The table below gives the formation energy, Debye temperature and shear modulus of 8 crystals that contain tellurium, all calculated with PBEsol in the unnamed code.

| crystal | structure | formation energy (eV/atom) | elastic Debye temperature (K) | shear modulus (GPa) |
|---|---|---|---|---|
| Mg4BeCdTe6 | Cm | -0.654 | 190.47 | 14 |
| ZrInAgTe3 | P2_1/m | -0.505 | 181.10 | 19 |
| In4Te5O | Cm | -0.373 | 142.22 | 11 |
| Ga2Tl2Te3Se | Fmm2 | -0.373 | 158.65 | 16 |
| Zn2Hg2TeS3 | P3m1 | -0.367 | 189.40 | 17 |
| Sn8Te4SeS3 | R-3m | -0.365 | 244.32 | 31 |
| In2Ag2TeSe3 | Fmm2 | -0.317 | 169.53 | 14 |
| Zn2CdHg2Te5 | Imm2 | -0.279 | 168.02 | 17 |

The shear modulus and the formation energy show no clear relation in this table.